The table covers 7 films with (111) faces. Its columns give the work function and density of states near the Fermi level, computed with optB86b-vdW in VASP. The calculations used structures already relaxed with a different method, PBE.

\begin{tabular}{lrrrr}
\hline
crystal & crystal structure & film & work function (eV) & DOS within 0.2 eV of the Fermi level (states/eV per atom) \\
\hline
Ti3H4Cl2(111) & – & 8 Å, Cl at the surface & 3.98 & 0.43 \\
W(111) & – & 7 Å, W at the surface & 4.51 & 0.95 \\
TiH2(111) & – & 8 Å, H at the surface & 4.34 & 0.76 \\
Ti3H4F2(111) & – & 8 Å, F at the surface & 4.27 & 0.63 \\
FeW3(111) & – & 7 Å, Fe at the surface & 4.62 & 1.00 \\
AuW3(111) & – & 7 Å, Au at the surface & 5.05 & 0.92 \\
HfRh3(111) & Cu3Au type & 9.1 Å & 4.83 & 1.04 \\
\hline
\end{tabular}

AuW3(111) has the largest work function in the table, at 5.05 eV. Ti3H4Cl2(111) has the smallest work function, at 3.98 eV. Compare the work function with the density of states near the Fermi level. In most cases the crystal whose work function is larger also has the higher density of states near the Fermi level.

Compare AuW3(111) and FeW3(111). AuW3(111) has the larger work function, 5.05 eV against 4.62 eV. But its density of states near the Fermi level, 0.92 states/eV per atom, is lower than the 1.00 states/eV per atom of FeW3(111). 3 crystals in the table contain titanium. Their mean work function is 4.20 eV. The rest average 4.75 eV.